## Density and mean nearest-neighbour distance in crystals that contain titanium

Calculations with PBEsol in the unnamed plane-wave code gave the density and mean nearest-neighbour distance of 19 crystals that contain titanium. The table shows the results. The formula alone gives the mean atomic mass. No calculation is needed for it.

```
crystal                mean atomic mass (u)  density (g/cm³)  mean nearest-neighbour distance (Å)
TiSiC2 (Ima2)                         24.99            3.578                               1.9255
BaCaTi2O6 (Amm2)                      36.91            5.082                               2.0176
TiN (Cm)                              30.94            4.990                               2.0192
TiC (P6_3mc)                          29.94            4.319                               2.0222
CaTi2SnO6 (P4/mmm)                    35.05            5.019                               2.0849
ZrHfTi2MoN5 (Cm)                      53.14            8.487                               2.1118
ZrTi4N5 (R-3m)                        35.27            5.985                               2.1243
Ba2HfTiO6 (Pmm2)                      59.70            7.296                               2.1301
TiNb2VS8 (Cm)                         45.09            3.622                               2.3091
TiCoAs (half-Heusler)                 60.57            7.108                               2.3979
Ti2Co (antifluorite)                  51.56            5.484                               2.4777
Ti2Mo2SiGe (P4mm)                     64.72            6.980                               2.5617
Ti2NbGe6 (C222)                       69.38            7.390                               2.6487
TiOs (CsCl type)                     119.05           13.779                               2.6513
Ti6TaCu4Mo (I4/mmm)                   68.19            7.692                               2.6634
TiTa2Ru3 (P-3m1)                     118.83           13.108                               2.6729
TiAl5 (R32)                           30.46            3.165                               2.7504
TiGa3 (Cu3Au type)                    64.26            7.021                               2.7803
Ti12TlSnPb2 (P-6m2)                   81.99            7.687                               2.8804
```

- The mean atomic mass tends to follow the mean nearest-neighbour distance. When the mean nearest-neighbour distance is larger, the mean atomic mass is mostly higher.
- TiAl5 and Ba2HfTiO6 break the pattern. The mean nearest-neighbour distance is 2.7504 Å for TiAl5 and 2.1301 Å for Ba2HfTiO6. The mean atomic mass is 30.46 u for TiAl5 and 59.70 u for Ba2HfTiO6, so that of TiAl5 is lower.
- This is not the only exception. For TiGa3 and TiOs, the mean nearest-neighbour distance is 2.7803 Å and 2.6513 Å, so TiGa3 has the larger mean nearest-neighbour distance. The mean atomic mass is 64.26 u for TiGa3 and 119.05 u for TiOs, so the mean atomic mass of TiGa3 is lower.